The table below lists the ionisation energy, electron affinity, surface energy and mean nearest-neighbour distance of 10 films with (010) faces that contain sulfur, calculated with PBEsol in GPAW.

| crystal | crystal structure | film | ionisation energy (eV) | electron affinity (eV) | surface energy (J/m²) | mean nearest-neighbour distance (Å) |
|---|---|---|---|---|---|---|
| HfSnS3(010) | Pnma | 7.4 Å | 5.962 | 4.44 | 0.6 | 2.42 |
| Ge2TeS(010) | Cm | 10.0 Å | 4.705 | 4.17 | 0.4 | 2.51 |
| AlGaS3(010) | Cm | 3.6 Å | 5.584 | 4.20 | 0.4 | 2.23 |
| GePbSeS(010) | Pmn2_1 | 11.5 Å | 3.622 | 3.02 | 0.2 | 2.61 |
| BaS2(010) | C2/c | 4.7 Å | 5.197 | 3.31 | 0.5 | 2.41 |
| Ta2S5(010) | Pmmn | 7.5 Å | 5.380 | 5.35 | 0.6 | 2.27 |
| Bi4Te3S3(010) | Cm | 4.2 Å | 4.875 | 3.51 | 0.3 | 2.66 |
| Cu2SnS3(010) | Cc | 17.2 Å | 4.977 | 4.91 | 0.5 | 2.29 |
| Ga2SeS2(010) | Cc | 6.6 Å | 5.885 | 3.97 | 0.4 | 2.29 |
| Cs2HfS3(010) | P2_1/m | 3.9 Å | 4.610 | 2.18 | 0.2 | 2.71 |

As a rule, the surface energy tends to be higher where the ionisation energy is higher. An example that does not fit is AlGaS3(010), whose ionisation energy (5.584 eV) is higher than that of Cu2SnS3(010) (4.977 eV), although its surface energy (0.4 J/m²) is lower than that of Cu2SnS3(010) (0.5 J/m²).